For 17 crystals that contain copper we calculated the mean nearest-neighbour distance and maximum atomic spin moment with PBE, using SIESTA, and the results are collected in the following table.

```
crystal    structure  mean nearest-neighbour distance (Å)  max. spin moment of an atom (μB)
Zn4CuO5          R3m                               1.9918                             0.000
CuRh         WC type                               2.6588                             0.000
CuAgPtIr        P3m1                               2.7194                             0.055
NiCu       CsCl type                               2.4594                             0.089
Cu2PtRh         P3m1                               2.6307                             0.397
CuSnO3           R-3                               2.0804                             0.582
Al3Co2Cu        C2/m                               2.4879                             0.597
CuSnF6           R-3                               2.0326                             0.742
AlCoCu          P3m1                               2.5099                             1.265
CoNiCu2         Pmm2                               2.4885                             1.658
CoNiCu          Imm2                               2.4857                             1.683
Co2NiCu         Cmmm                               2.4630                             1.693
CoNiCu2         P3m1                               2.4854                             1.694
Co3Ni3Cu2      P-4m2                               2.4987                             1.763
CoCuPt          P3m1                               2.5704                             1.801
CuCrO2          C2/m                               1.9036                             2.639
FeCu3Sb2        P4mm                               2.6303                             2.746
```

Knowing the mean nearest-neighbour distance of a crystal here tells us little about its maximum atomic spin moment.